Computed data for crystals that contain silver: Debye temperature, elastic constant C33, Grüneisen parameter and elastic constant C13

The table lists the calculated Debye temperature, elastic constant C33, Grüneisen parameter and elastic constant C13 of 16 crystals that contain silver, obtained with PBEsol in VASP.

| crystal | structure | elastic Debye temperature (K) | C33 (GPa) | Grüneisen parameter at 300 K | C13 (GPa) |
|---|---|---|---|---|---|
| LiIn2AgTe4 | I-4 | 156.41 | 45 | 0.552 | 28.7 |
| AlAg | I4_1/amd | 189.14 | 163 | 2.579 | 75.9 |
| AgBiS2 | R-3m | 202.57 | 88 | 2.307 | 61.2 |
| NaAgCl2 | P4/mmm | 218.69 | 70 | 2.250 | 26.7 |
| KAgF4 | I4/mcm | 219.11 | 52 | 1.201 | 22.0 |
| AlAgSe2 | I-42d | 221.05 | 73 | 0.429 | 54.1 |
| SrAgTeF | P4/nmm | 225.40 | 60 | 1.741 | 42.5 |
| LaAgSb2 | P4/nmm | 238.34 | 81 | 1.765 | 53.3 |
| BaAgAs | P-6m2 | 238.84 | 80 | 1.539 | 21.9 |
| Ag2O | CdI2 type | 246.84 | 218 | 2.155 | 125.8 |
| CaAgTeF | P4/nmm | 254.84 | 77 | 1.851 | 45.3 |
| YAgSb2 | P4/nmm | 256.61 | 88 | 1.850 | 55.0 |
| SrAg2Ge2 | I4/mmm | 273.23 | 125 | 1.956 | 58.0 |
| SrAgP | P6_3/mmc | 312.90 | 79 | 1.503 | 33.0 |
| Al2CuAg | R3m | 352.01 | 211 | 2.313 | 76.0 |
| Al3Ag | P4/mmm | 384.08 | 167 | 2.207 | 56.5 |

- The Grüneisen parameter ranges from 0.429 for AlAgSe2 to 2.579 for AlAg.
- As a tendency, a higher elastic constant C33 is found together with a larger Grüneisen parameter.
- One exception is NaAgCl2, whose Grüneisen parameter (2.250) is larger than that of LaAgSb2 (1.765) while its elastic constant C33 (70 GPa) is lower than that of LaAgSb2 (81 GPa).
- For NaAgCl2 and Al3Ag, the Grüneisen parameter is almost the same (2.250, 2.207), while the elastic constant C33 differs clearly (70 GPa, 167 GPa).

Whether every crystal listed can be synthesized is not established by these calculations. Some are known only on paper.